For 15 crystals of space group Pmm2, the density, density of states near the Fermi level, Fermi velocity and volume per atom were calculated in the unnamed code with r2SCAN. The results are tabulated here.

```
crystal   density (g/cm³)  DOS within 0.2 eV of the Fermi level (states/eV per atom)  mean Fermi velocity (×10⁵ m/s)  volume per atom (Å³)
AlCuRu2              9.17                                                       0.88                           2.943                13.255
ZrNbCN               7.23                                                       0.69                           3.152                12.062
AgIrWMo             15.70                                                       0.65                           4.100                15.332
TiTaCN               9.84                                                       0.64                           2.805                10.756
TiNbN2               6.81                                                       0.59                           2.868                10.295
PtRhMo2             13.76                                                       0.55                           5.613                14.783
Nb2CN                7.86                                                       0.53                           3.783                11.181
PtIrWMo             18.50                                                       0.48                           5.621                14.969
Ru2AsTe              9.28                                                       0.43                           3.990                18.109
WMoSiN              10.47                                                       0.38                           3.955                12.767
Ta2SiGe             11.77                                                       0.34                           7.258                16.320
SnGeSiC              5.31                                                       0.29                           8.179                18.110
ZnCuAgPt            12.41                                                       0.28                           9.161                14.449
SiGe2C               4.83                                                       0.20                           9.549                15.915
AlAsPN               3.90                                                       0.19                           6.317                15.650
```

In most cases, the Fermi velocity is higher where the volume per atom is larger. One case against the trend: for Ru2AsTe the volume per atom is 18.109 Å³ and the Fermi velocity is 3.990 ×10⁵ m/s, for ZnCuAgPt the volume per atom is 14.449 Å³ and the Fermi velocity is 9.161 ×10⁵ m/s. The larger volume per atom here comes with the lower Fermi velocity. Ru2AsTe (18.109 Å³) and SnGeSiC (18.110 Å³) match in volume per atom. Their Fermi velocity differs: 3.990 ×10⁵ m/s for Ru2AsTe, 8.179 ×10⁵ m/s for SnGeSiC. The 3 crystals that contain niobium have a mean volume per atom of 11.179 Å³, the others one of 15.035 Å³.